We calculated the minimum direct gap and ionisation energy of 8 films with (110) faces with LDA in PySCF. The table gives the values. The crystal structures had been relaxed beforehand with r2SCAN.

```
crystal,crystal structure,film,minimum direct gap (eV),ionisation energy (eV)
HgSe(110),zinc blende,13.0 Å,0.29,5.379
HfSnS4(110),Imma,7.7 Å,0.78,6.423
Cd3SeS2(110),Cmc2_1,18.8 Å,1.11,5.991
Pb7SeS6(110),C2/m,8.3 Å,1.11,5.014
CdSe(110),zinc blende,8.8 Å,1.27,5.896
SrH2(110),fluorite,8.3 Å,1.30,3.589
TlI(110),CsCl type,8.9 Å,1.73,5.574
GeO2(110),I-42d,9.0 Å,2.28,8.235
```

In this table, the ionisation energy and the minimum direct gap showed no clear relation. The largest minimum direct gap in the table was found for GeO2(110) (2.28 eV), the smallest minimum direct gap for HgSe(110) (0.29 eV).